Below, the table shows the density of states near the Fermi level, distance to the site's neighbours and change in volume per atom of 9 point defects in crystals that contain selenium, as we calculate them with PBE in VASP.

```json
[
  {"crystal": "LaSe", "crystal structure": "rock salt", "defect": "I-doped, cell of 32 atoms", "DOS within 0.4 eV of the Fermi level (states/eV per atom)": 0.64, "mean distance to neighbours (Å)": 3.193, "change in volume (%)": 1.1},
  {"crystal": "Cd2SeS", "crystal structure": "R-3m", "defect": "I-doped, cell of 28 atoms", "DOS within 0.4 eV of the Fermi level (states/eV per atom)": 0.08, "mean distance to neighbours (Å)": 3.078, "change in volume (%)": 2.4},
  {"crystal": "Mg2Cd4Se3S3", "crystal structure": "P-3m1", "defect": "Br-doped, cell of 36 atoms", "DOS within 0.4 eV of the Fermi level (states/eV per atom)": 0.05, "mean distance to neighbours (Å)": 2.938, "change in volume (%)": 2.2},
  {"crystal": "LuSe", "crystal structure": "rock salt", "defect": "Zr-doped, cell of 32 atoms", "DOS within 0.4 eV of the Fermi level (states/eV per atom)": 0.52, "mean distance to neighbours (Å)": 2.841, "change in volume (%)": -0.2},
  {"crystal": "Pt3Te4Se2", "crystal structure": "Cm", "defect": "12.5% Bi", "DOS within 0.4 eV of the Fermi level (states/eV per atom)": 0.32, "mean distance to neighbours (Å)": 2.796, "change in volume (%)": 0.8},
  {"crystal": "YSe", "crystal structure": "rock salt", "defect": "6.25% P", "DOS within 0.4 eV of the Fermi level (states/eV per atom)": 0.51, "mean distance to neighbours (Å)": 2.743, "change in volume (%)": -0.2},
  {"crystal": "Pd2Te2SeS", "crystal structure": "Pm", "defect": "Cl-doped, cell of 24 atoms", "DOS within 0.4 eV of the Fermi level (states/eV per atom)": 0.45, "mean distance to neighbours (Å)": 2.700, "change in volume (%)": 0.8},
  {"crystal": "Ti3SeS2", "crystal structure": "P-6m2", "defect": "Hf-doped, cell of 24 atoms", "DOS within 0.4 eV of the Fermi level (states/eV per atom)": 0.36, "mean distance to neighbours (Å)": 2.593, "change in volume (%)": 1.4},
  {"crystal": "PdSe2", "crystal structure": "Pa-3", "defect": "12.5% Co", "DOS within 0.4 eV of the Fermi level (states/eV per atom)": 0.59, "mean distance to neighbours (Å)": 2.439, "change in volume (%)": -2.6}
]
```

As a rule, the table shows a lower density of states near the Fermi level for crystals whose change in volume per atom is larger. I-doped LaSe does not follow this trend. Its change in volume per atom is larger than that of YSe with 6.25% P (1.1 % against -0.2 %), but its density of states near the Fermi level is higher (0.64 states/eV per atom against 0.51 states/eV per atom).